Point defects in crystals that contain oxygen: maximum atomic spin moment and maximum gap near the Fermi level

This table lists the maximum atomic spin moment and maximum gap near the Fermi level of 10 point defects in crystals that contain oxygen, as calculated with DSH in VASP. r2SCAN was used beforehand to relax the crystal structures.

```
crystal	crystal structure	defect	max. spin moment of an atom (μB)	max. gap near the Fermi level (eV)
SrO	rock salt	As-doped, cell of 32 atoms	0.40	3.37
BaZrO3	cubic perovskite	Br-doped, cell of 40 atoms	0.15	4.43
AlAgSiO4	I-4	Sn-doped, cell of 35 atoms	0.28	3.19
BiFeO3	R3c	Mn-doped, cell of 30 atoms	4.36	2.69
TaInO4	P2/c	Zn-doped, cell of 24 atoms	0.18	5.19
YGaO3	P6_3cm	Cd-doped, cell of 30 atoms	0.28	3.56
LaVO4	I4_1/amd	Ti-doped, cell of 36 atoms	0.24	4.36
ZrSiO4	I4_1/a	B-doped, cell of 60 atoms	0.24	4.88
ZnO	wurtzite	Rh-doped, cell of 36 atoms	2.35	2.50
LiNbO3	R-3	Hg-doped, cell of 40 atoms	0.41	4.26
```

Maximum gap near the Fermi level and maximum atomic spin moment tend to move in opposite directions here: a larger maximum atomic spin moment mostly comes with a smaller maximum gap near the Fermi level. Not every pair follows this. For Hg-doped LiNbO3, the maximum atomic spin moment is larger than for Sn-doped AlAgSiO4 (0.41 μB against 0.28 μB), but the maximum gap near the Fermi level is larger (4.26 eV against 3.19 eV). The largest maximum gap near the Fermi level in the table belongs to Zn-doped TaInO4 (5.19 eV), the smallest to Rh-doped ZnO (2.50 eV).